# Log entry, crystals that contain aluminium: densities of states near the Fermi level

This table holds the densities of states near the Fermi level for 10 crystals that contain aluminium. None of it is measured: the numbers were computed with LDA+SOC, using FLEUR. We did not relax the structures again here. They come from an earlier relaxation with PBEsol. We list the mean atomic mass for reference only, since it comes from the formula and not from the calculations.

\begin{tabular}{lrrr}
\hline
crystal & structure & DOS within 0.2 eV of the Fermi level (states/eV per atom) & mean atomic mass (u) \\
\hline
NaAlSi & P4/nmm & 0.1 & 26.0 \\
Al6Ru & R-3 & 0.3 & 37.6 \\
NaAlGa & P4/nmm & 0.4 & 39.9 \\
Al2NiCu & P4/mmm & 0.2 & 44.1 \\
AlNiCu & P3m1 & 0.5 & 49.7 \\
SrAlGe & P-6m2 & 0.4 & 62.4 \\
AlCuAg & P3m1 & 0.3 & 66.1 \\
BaAlGe & P-6m2 & 0.6 & 79.0 \\
TaAl2Ru3 & P4/mmm & 0.4 & 89.7 \\
La3AlN & Pm-3m & 0.5 & 91.5 \\
\hline
\end{tabular}

There is a rough trend in the table: a higher mean atomic mass mostly comes with a higher density of states near the Fermi level. For AlCuAg and NaAlGa the rule breaks down. The mean atomic mass is 66.1 u for AlCuAg and 39.9 u for NaAlGa, while the density of states near the Fermi level is 0.3 states/eV per atom for AlCuAg and 0.4 states/eV per atom for NaAlGa, so the density of states near the Fermi level of AlCuAg is lower. The highest density of states near the Fermi level belongs to BaAlGe, with 0.6 states/eV per atom, and the lowest density of states near the Fermi level to NaAlSi, with 0.1 states/eV per atom.